This table summarises the densities of states near the Fermi level of 11 crystals of two elements. The values are not measured but were calculated with PBE in GPAW with local orbitals. The mean atomic mass given in the table is not a result of the calculations but follows directly from the formula.

| crystal | structure | mean atomic mass (u) | DOS within 0.2 eV of the Fermi level (states/eV per atom) |
|---|---|---|---|
| CoCu3 | Fm-3m | 62.39 | 1.428 |
| Ag3Sn | Pmmn | 110.58 | 0.289 |
| HfC | rock salt | 95.25 | 0.142 |
| Fe2P | P4/nmm | 47.55 | 0.996 |
| CdSb | wurtzite | 117.09 | 0.520 |
| IrSi | Pnma | 110.15 | 0.395 |
| Nb2Se3 | P2_1/m | 84.55 | 0.496 |
| FeCo | CsCl type | 57.39 | 0.818 |
| VAs | NiAs type | 62.93 | 0.727 |
| Mg3Au | P6_3/mmc | 67.47 | 0.296 |
| CoCu | WC type | 61.24 | 0.972 |

The density of states near the Fermi level is highest for CoCu3, at 1.428 states/eV per atom, and lowest for HfC, at 0.142 states/eV per atom. The table shows a broad inverse tendency: where the mean atomic mass is higher, the density of states near the Fermi level is usually lower. CdSb departs from this trend. Its mean atomic mass is higher than that of HfC (117.09 u against 95.25 u), yet its density of states near the Fermi level is higher (0.520 states/eV per atom against 0.142 states/eV per atom). The mean density of states near the Fermi level is 1.073 states/eV per atom among the 3 crystals that contain cobalt and 0.483 states/eV per atom among those that do not.